### Calculated values of Fermi velocity, volume per atom and density of states near the Fermi level across crystals that contain palladium

Using rev-vdW-DF2 as implemented in CP2K, we computed the Fermi velocity, volume per atom and density of states near the Fermi level of 9 crystals that contain palladium. The table below summarizes these values.

| crystal | structure | mean Fermi velocity (×10⁵ m/s) | volume per atom (Å³) | DOS within 0.2 eV of the Fermi level (states/eV per atom) |
|---|---|---|---|---|
| Zr2ZnPd | Heusler | 2.75 | 18.700 | 1.390 |
| LiPd2Ge | Heusler | 6.91 | 14.123 | 0.465 |
| Li2AlPd | F-43m | 8.47 | 14.085 | 0.370 |
| LiPd2Sb | Heusler | 7.41 | 16.474 | 0.437 |
| ScPd2Sn | Heusler | 4.85 | 17.915 | 0.511 |
| CoPdO2 | R-3m | 4.84 | 10.432 | 0.180 |
| BaPdAs | P-6m2 | 4.30 | 26.715 | 0.668 |
| TiPd3 | Cu3Au type | 2.07 | 14.892 | 0.591 |
| InPd | CsCl type | 9.27 | 17.901 | 0.383 |

The volume per atom ranges from 10.432 Å³ for CoPdO2 up to 26.715 Å³ for BaPdAs. In general, the volume per atom is larger where the density of states near the Fermi level is higher, although the trend is not strict. Compare LiPd2Ge with InPd. The density of states near the Fermi level is higher for LiPd2Ge (0.465 states/eV per atom against 0.383 states/eV per atom), but the volume per atom of LiPd2Ge is smaller (14.123 Å³ against 17.901 Å³).